## Crystals of four elements: elastic constants C11

The numbers below are calculated, not measured. They give elastic constants C11 for 11 crystals of four elements, from PET-OMat-S runs in UPET 0.3.1. The mean atomic mass is not a result of the runs. It comes from the formula.

| crystal | structure | C11 (GPa) | mean atomic mass (u) |
|---|---|---|---|
| MgPbTeSe | R3m | 73 | 109.52 |
| Cs2CuPbBr6 | Fm-3m | 30 | 101.60 |
| MnBe3AgAu3 | R3 | 133 | 97.59 |
| BeCu2GeTe4 | I-4 | 73 | 89.89 |
| VPbAsN | P3m1 | 150 | 86.77 |
| CsYHf2O6 | P4/mmm | 290 | 67.48 |
| HfTiSnN3 | I4mm | 376 | 64.51 |
| Li4In2CoPd | R3m | 100 | 52.84 |
| NbGaCS | R3m | 260 | 51.68 |
| HfTi3Al2C2 | P3m1 | 276 | 50.01 |
| Ti3Mo2C2N3 | R3m | 444 | 40.15 |

The elastic constant C11 ranges from 30 GPa for Cs2CuPbBr6 to 444 GPa for Ti3Mo2C2N3. Crystals with a higher elastic constant C11 mostly have a lower mean atomic mass. It's a tendency, not a rule. Li4In2CoPd and VPbAsN are a counterexample. With 150 GPa against 100 GPa, VPbAsN has the higher elastic constant C11. But its mean atomic mass is higher: 86.77 u, against 52.84 u for Li4In2CoPd. CsYHf2O6 and NbGaCS are another exception. CsYHf2O6 has the higher elastic constant C11, 290 GPa against 260 GPa. Still, its mean atomic mass is higher, 67.48 u against 51.68 u. The 3 crystals that contain titanium have a mean elastic constant C11 of 365 GPa. The others average 139 GPa.